Calculated bulk modulus, maximum zone-centre phonon frequency without LO shift and volume per atom of crystals that contain bromine

For 10 crystals that contain bromine, the table gives the bulk modulus, maximum zone-centre phonon frequency without LO shift and volume per atom as calculated with PBEsol. The calculations were run in GPAW 26.7.0.

| crystal | bulk modulus (GPa) | max. phonon at Γ, no LO shift (cm⁻¹) | volume per atom (Å³) |
|---|---|---|---|
| LiCrPBr (P3m1) | 54.10 | 363.2 | 17.47 |
| LiAg2Br3 (Cmmm) | 44.62 | 199.3 | 22.37 |
| Sr2H2BrCl (P4mm) | 40.62 | 937.4 | 19.86 |
| NaSn2AsBr2 (P-6m2) | 32.86 | 175.5 | 27.55 |
| KSnPBr2 (P-6m2) | 27.52 | 339.5 | 31.62 |
| RbPbBr3 (cubic perovskite) | 21.56 | 104.6 | 40.06 |
| K5Br2Cl3 (Immm) | 17.81 | 167.5 | 31.96 |
| RbK5Br6 (C2/m) | 15.48 | 138.4 | 35.76 |
| Cs3I2Br (Cmmm) | 13.54 | 73.3 | 43.52 |
| Cs2TeBr3Cl3 (R3m) | 11.22 | 253.7 | 33.68 |

In this table, a higher bulk modulus mostly goes along with a smaller volume per atom. This does not hold for RbPbBr3 and Cs2TeBr3Cl3. Although RbPbBr3 has the higher bulk modulus of the two (21.56 GPa against 11.22 GPa), its volume per atom is larger, at 40.06 Å³ against 33.68 Å³. At 54.10 GPa, the bulk modulus of LiCrPBr is the highest in this set, while Cs2TeBr3Cl3 has the lowest bulk modulus, 11.22 GPa.